**Minimum direct gaps for a set of crystals of space group P-3m1 that contain nitrogen**

The minimum direct gaps in the following table were computed in CP2K with PBE, for 8 crystals of space group P-3m1 that contain nitrogen. The crystal structures were relaxed beforehand with a different method, PBEsol. The mean atomic mass needs no calculation of this kind, since it follows from the formula of each crystal.

| crystal | minimum direct gap (eV) | mean atomic mass (u) |
|---|---|---|
| CaZn2N2 | 0.80 | 39.8 |
| Sc2GaN3 | 2.01 | 33.6 |
| Al2BN3 | 3.97 | 17.8 |
| GaIn2N3 | 0.63 | 56.9 |
| Zr2SN2 | 1.61 | 48.5 |
| Al2GaN3 | 3.95 | 27.6 |
| ScAl2N3 | 2.16 | 23.5 |
| Sc5InN6 | 1.27 | 35.3 |

There is a general tendency for the mean atomic mass to fall as the minimum direct gap rises, though not in every case. Compare Zr2SN2 and CaZn2N2: the minimum direct gap is larger for Zr2SN2 (1.61 eV, against 0.80 eV), but the mean atomic mass is higher (48.5 u, against 39.8 u).